The table below lists the effective electron mass and refractive index of 8 crystals that contain oxygen, calculated with r2SCAN+D3(BJ) in the unnamed plane-wave code. All calculations start from structures previously relaxed with r2SCAN.

```
crystal           electron mass (mₑ)  long-wavelength refractive index
ScInO3 (Cm)                      0.3                              2.07
Th4Se3SO4 (I4mm)                 0.5                              2.70
Th4SeS3O4 (I4mm)                 0.5                              2.63
Lu2SO2 (Ima2)                    0.5                              2.21
Cs2AsPH4O8 (Pm)                  0.6                              1.55
ZrHf3O8 (P1)                     1.5                              2.15
Zr3HfO8 (P1)                     1.5                              2.19
La4C4S3O (Cm)                    2.3                              2.31
```

At the two ends of the effective electron mass range stand La4C4S3O, at the top with 2.3 mₑ, and ScInO3, at the bottom with 0.3 mₑ. We see no consistent pattern linking effective electron mass to refractive index among these crystals.